The outward shift of the neighbours and defect formation energy of point defects in crystals that contain copper

For 8 point defects in crystals that contain copper, the table gives the outward shift of the neighbours and defect formation energy. The values come from calculations with PBE, carried out in VASP.

| crystal | crystal structure | defect | mean outward shift of neighbours (Å) | defect formation energy (eV) |
|---|---|---|---|---|
| ScCuTeO | Pmm2 | Cu-on-Sc antisite, cell of 32 atoms | −0.03 | 5.3 |
| InCuSe2 | P3m1 | Cu-on-In antisite, cell of 36 atoms | −0.19 | 0.2 |
| TiAlCu | P3m1 | Cu-on-Ti antisite, cell of 27 atoms | −0.01 | 0.1 |
| LiCu3 | I4/mmm | Li vacancy, cell of 31 atoms | −0.04 | 1.2 |
| AlInCu2O4 | Pnnm | In-on-Al antisite, cell of 32 atoms | 0.18 | 3.9 |
| SrCu2Sb2 | P4/nmm | Cu vacancy (5-fold site), cell of 29 atoms | −0.07 | 0.3 |
| Al2Cu | C2/m | Cu-on-Al antisite (next to 6 Al and 6 Cu), cell of 36 atoms | −0.03 | 0.2 |
| Al4CuPt | I422 | Cu-on-Al antisite, cell of 24 atoms | −0.02 | 0.7 |

The defect formation energy is highest for the Cu-on-Sc antisite in ScCuTeO (5.3 eV). It is lowest for the Cu-on-Ti antisite in TiAlCu (0.1 eV). Sorting the crystals by outward shift of the neighbours leaves their defect formation energies without a recognizable pattern. The defect energies are for neutral defects. They assume that atoms are exchanged with the pure elements.